For 15 point defects in crystals that contain tantalum, the table reports the density of states near the Fermi level and defect formation energy. These are calculated values: the unnamed code was used with r2SCAN+rVV10 throughout.

```
crystal     crystal structure                                                     defect  DOS within 0.4 eV of the Fermi level (states/eV per atom)  defect formation energy (eV)
TiTaNb2C4                P2/m          Ta-on-Nb antisite (site 2 of 2), cell of 32 atoms                                                       0.32                         -0.14
TaMo3S8                  Pmm2                  S vacancy (site 1 of 4), cell of 23 atoms                                                       0.29                          3.52
TaW3Te4Se4               P3m1          Te-on-Se antisite (site 1 of 4), cell of 36 atoms                                                       0.21                          0.63
TaS2                      R3m                  S vacancy (site 2 of 4), cell of 23 atoms                                                       0.40                          1.23
Ta5NbN6                    Pm          Nb-on-Ta antisite (site 5 of 5), cell of 24 atoms                                                       0.10                          0.03
Hf2TaNbC4                C2/m                 Hf vacancy (site 3 of 3), cell of 31 atoms                                                       0.21                          6.73
TaWSe2S2                 P3m1           W-on-Se antisite (next to 3 W), cell of 24 atoms                                                       0.46                          5.59
TaMoSe4                    Cm                               Mo vacancy, cell of 35 atoms                                                       0.39                          4.25
TaNbAsP                  Imm2                        Ta-on-Nb antisite, cell of 36 atoms                                                       0.19                          0.27
TaNb4N5                 P-6m2                               Ta vacancy, cell of 39 atoms                                                       0.19                          4.12
TaSn2                  I4/mcm                               Ta vacancy, cell of 23 atoms                                                       0.57                          1.42
TaNbCo6                 P-6m2                           O interstitial, cell of 25 atoms                                                       0.86                         -1.14
Ta3Nb                   Fm-3m                Ta vacancy (next to 8 Ta), cell of 31 atoms                                                       1.17                          3.22
Ta4Co3                 P6/mmm                           B interstitial, cell of 29 atoms                                                       0.83                          0.32
TaWMo2S8                 Pmm2  Mo-on-S antisite (next to 2 Mo and 1 W), cell of 24 atoms                                                       0.23                          4.33
```

The Hf vacancy in Hf2TaNbC4 has the highest defect formation energy in this set, 6.73 eV, while the O interstitial in TaNbCo6 has the lowest, -1.14 eV. There is no clear connection between the defect formation energy and the density of states near the Fermi level among these crystals. For the 3 crystals in the table that contain molybdenum, the defect formation energy averages 4.03 eV, while the remaining crystals average 1.86 eV. For all defects, the charge is zero and the energy is based on exchanging atoms with the pure elements.